### Computed distance to the site's neighbours and change in volume per atom for point defects in crystals that contain cobalt

This brief records the distance to the site's neighbours and change in volume per atom calculated for 18 point defects in crystals that contain cobalt. All values came from EAM calculations run in LAMMPS 22 Jul 2025.

| crystal | crystal structure | defect | mean distance to neighbours (Å) | change in volume (%) |
|---|---|---|---|---|
| Co3Ni2Pt3 | R3m | 16.7% Cu | 2.595 | -1.94 |
| Co2NiCu3 | P-3m1 | 25% Pd | 2.618 | 3.53 |
| CoCu4 | C2/m | 12.5% Ni | 2.539 | -0.83 |
| FeCo2Ni | Cmmm | 25% Al | 2.560 | 2.45 |
| Co3Pd | P-6m2 | 25% Pt | 2.613 | -0.64 |
| CoNiCu2 | Cm | 16.7% Pt | 2.547 | 0.28 |
| Co | fcc | Ag-doped, cell of 27 atoms | 2.574 | 2.38 |
| Fe7CoNi6 | P4/mmm | 8.33% Cu | 2.543 | 0.41 |
| CoCu5 | P-3m1 | 20% Pd | 2.635 | 5.84 |
| FeCo6Ni5 | P3m1 | 5% Pd | 2.535 | 0.87 |
| FeCoNiPd | Pmmm | 12.5% Cu | 2.609 | 0.19 |
| Co4Pd3 | C2/m | 11.1% Cu | 2.638 | -1.12 |
| Fe3CoNi2 | P3m1 | 25% Pt | 2.633 | -0.28 |
| Fe2Co3Ag3 | P4mm | 25% Ni | 2.446 | -0.20 |
| Co2Ag | CdI2 type | 12.5% Au | 2.693 | 3.06 |
| ZrCo2 | cubic Laves | 6.25% Mo | 2.508 | 2.38 |
| Fe3Co5Pd2 | P3m1 | 11.1% Al | 2.636 | 1.39 |
| Co3Ni3Pt2 | P-4m2 | 16.7% Cu, +0.8% biaxial strain in the (001) plane | 2.551 | 0.14 |

The distance to the site's neighbours was largest for Co2Ag with 12.5% Au, with 2.693 Å, and smallest for Fe2Co3Ag3 with 25% Ni, with 2.446 Å. In this set, the distance to the site's neighbours did not follow the change in volume per atom in any clear way. The mean distance to the site's neighbours was 2.624 Å for the 4 crystals that contain palladium and 2.570 Å for all other entries.